Mean nearest-neighbour distance and formation energy in a set of crystals of space group C2

This table gathers calculated mean nearest-neighbour distance and formation energy for 6 crystals of space group C2. The calculations were done in UPET with PET-OMat-S.

```
crystal         mean nearest-neighbour distance (Å)  formation energy (eV/atom)
Na6TeSCl2                                    2.7375                       -1.28
La2AuPt3Si2Sn2                               2.6944                       -0.78
Zn3Cd4HgTe8                                  2.7402                       -0.42
TiTa3Si6Ge2                                  2.5772                       -0.42
Ga2Cu2Te3S                                   2.4327                       -0.33
Mg5Al3                                       3.0123                        0.03
```

For these crystals, the mean nearest-neighbour distance and the formation energy seem to vary independently of each other. Compare Na6TeSCl2 and Zn3Cd4HgTe8. Their mean nearest-neighbour distances are close, at 2.7375 Å and 2.7402 Å, while the formation energy is -1.28 eV/atom for Na6TeSCl2 and -0.42 eV/atom for Zn3Cd4HgTe8. Of the crystals in the table, Mg5Al3 has the highest formation energy, at 0.03 eV/atom, and Na6TeSCl2 has the lowest formation energy, at -1.28 eV/atom. These calculations say nothing about whether every crystal here can be synthesised. Some of them are known only from calculations.